Each of the 6 point defects in crystals that contain manganese in the table was calculated with PET-OMat-S in UPET, and the columns give the resulting outward shift of the neighbours and maximum shift of a host atom.

| crystal | crystal structure | defect | mean outward shift of neighbours (Å) | max. shift of a host atom (Å) |
|---|---|---|---|---|
| MnNi2Si | Heusler | Mn-on-Si antisite, cell of 32 atoms | 0.06 | 0.056 |
| Na6MnCl8 | Fm-3m | Cl vacancy (6-fold site), cell of 29 atoms | 0.05 | 0.058 |
| MnCoNi6 | P4/mmm | Mn vacancy, cell of 31 atoms | -0.04 | 0.055 |
| MnFe3 | P-6m2 | Fe vacancy (next to 12 Fe), cell of 35 atoms | -0.01 | 0.026 |
| Mn2Co2N | Cmmm | Mn-on-Co antisite, cell of 25 atoms | -0.04 | 0.041 |
| MnHgO3 | cubic perovskite | Hg-on-Mn antisite, cell of 40 atoms | 0.12 | 0.119 |

The largest maximum shift of a host atom in the table belongs to the Hg-on-Mn antisite in MnHgO3 (0.119 Å), the smallest to the Fe vacancy in MnFe3 (0.026 Å). Where the outward shift of the neighbours is larger, the maximum shift of a host atom is usually larger too. Against this tendency, the Fe vacancy in MnFe3 combines a larger outward shift of the neighbours than the Mn vacancy in MnCoNi6 (-0.01 Å against -0.04 Å) with a maximum shift of a host atom that is smaller (0.026 Å against 0.055 Å).